The entries of the following table give the ionisation energy and minimum direct gap of 9 films with (10-10) faces, as computed with LDA in VASP. The crystal structures were not relaxed with the method used for the properties but, in a preceding step, with PBE.

| crystal | crystal structure | film | ionisation energy (eV) | minimum direct gap (eV) |
|---|---|---|---|---|
| ZnO(10-10) | wurtzite | 11.4 Å | 6.2 | 0.87 |
| GaN(10-10) | wurtzite | 5.6 Å | 6.0 | 1.89 |
| AlN(10-10) | wurtzite | 10.8 Å | 5.9 | 2.69 |
| ScInS3(10-10) | P6_3/mmc | 14.4 Å | 5.8 | 0.77 |
| AlIn5N6(10-10) | P31m | 15.8 Å | 5.7 | 0.45 |
| GaAs(10-10) | wurtzite | 10.6 Å | 5.1 | 0.73 |
| BP(10-10) | wurtzite | 16.6 Å | 5.1 | 1.33 |
| InAs(10-10) | wurtzite | 15.1 Å | 5.1 | 0.25 |
| InSb(10-10) | wurtzite | 16.2 Å | 4.7 | 0.21 |

At 2.69 eV, the minimum direct gap of AlN(10-10) is largest among these crystals, and at 0.21 eV, that of InSb(10-10) is smallest. On the whole, the minimum direct gap follows the ionisation energy, with crystals of higher ionisation energy mostly showing a larger minimum direct gap.

Comparing ZnO(10-10) with AlN(10-10) shows a departure from the tendency: ZnO(10-10) has the higher ionisation energy (6.2 eV versus 5.9 eV) but the smaller minimum direct gap (0.87 eV versus 2.69 eV). A further exception is found in ScInS3(10-10) and BP(10-10). With 5.8 eV, ScInS3(10-10) has a higher ionisation energy than BP(10-10), which has 5.1 eV, but the minimum direct gap of ScInS3(10-10), 0.77 eV, is smaller than the 1.33 eV of BP(10-10). The 4 crystals that contain indium have a mean minimum direct gap of 0.42 eV, while the mean for the remaining crystals is 1.50 eV.